Table of densities of states near the Fermi level for crystals of space group P2/m

This table records the densities of states near the Fermi level calculated for 14 crystals of space group P2/m. SIESTA was used with PBE throughout. The mean atomic mass was taken from the formula and was not calculated.

```
crystal,DOS within 0.2 eV of the Fermi level (states/eV per atom),mean atomic mass (u)
Li2TiNiS4,0.24,31.1
Fe2CoCu,0.84,58.5
CoCu2Pt,0.96,95.3
HfTiNbVN4,0.47,53.3
CoRhRu2,1.27,91.0
BaLuAl4Ge4,0.23,71.1
Hf2TiCrN4,0.50,64.1
NiCu5,0.44,62.7
MnFeNiPt,1.14,91.1
ZnReS4,0.51,63.3
In3Ni4Ag3,0.61,90.3
YScB2N4,0.08,26.4
ScCrMo2,1.10,72.2
HfTiTaNbN4,0.40,69.5
```

No crystal in the table had a density of states near the Fermi level above that of CoRhRu2, which was 1.27 states/eV per atom, or below that of YScB2N4, which was 0.08 states/eV per atom. Crystals with a higher density of states near the Fermi level mostly had a higher mean atomic mass as well. The tendency did not hold for Fe2CoCu and BaLuAl4Ge4. Fe2CoCu had a density of states near the Fermi level of 0.84 states/eV per atom and a mean atomic mass of 58.5 u, while BaLuAl4Ge4 had 0.23 states/eV per atom and 71.1 u, so the higher density of states near the Fermi level came with the lower mean atomic mass. Splitting the table into the 3 crystals that contain cobalt and the rest gave mean densities of states near the Fermi level of 1.02 states/eV per atom and 0.52 states/eV per atom. Not all of the crystals here are known to be makeable. Calculations of this kind did not decide this, and some exist only on paper.